Density of states near the Fermi level, work function and mean nearest-neighbour distance in sheets that contain niobium

What follows is a table of 9 sheets that contain niobium. For each, the density of states near the Fermi level, work function and mean nearest-neighbour distance come from calculations with rev-vdW-DF2, carried out in CP2K.

| crystal | form | DOS within 0.2 eV of the Fermi level (states/eV per atom) | work function (eV) | mean nearest-neighbour distance (Å) |
|---|---|---|---|---|
| NbSe2 | parallel, Se over Se | 0.9 | 5.76 | 2.6238 |
| NbS2 | 5 layers | 0.9 | 6.34 | 2.4901 |
| NbO2 | single layer | 0.7 | 7.69 | 2.0863 |
| TaNbSe2S2 | single layer | 0.7 | 5.94 | 2.5121 |
| Nb3MoS8 | 2 layers | 0.5 | 6.25 | 2.4606 |
| NbWS4 | 2 layers | 0.5 | 6.11 | 2.4269 |
| NbMoTe4 | single layer | 0.4 | 5.01 | 2.8006 |
| Nb2PdSe6 | single layer | 0.2 | 5.32 | 2.5503 |
| Nb2PdS6 | single layer | 0.2 | 5.82 | 2.4157 |

Crystals with a larger mean nearest-neighbour distance tend to have a smaller work function. The tendency does not hold everywhere. Compared with Nb2PdS6, NbS2 has a larger mean nearest-neighbour distance (2.4901 Å against 2.4157 Å) but a larger work function (6.34 eV against 5.82 eV). The largest mean nearest-neighbour distance belongs to NbMoTe4 (2.8006 Å), while NbO2 has the smallest (2.0863 Å).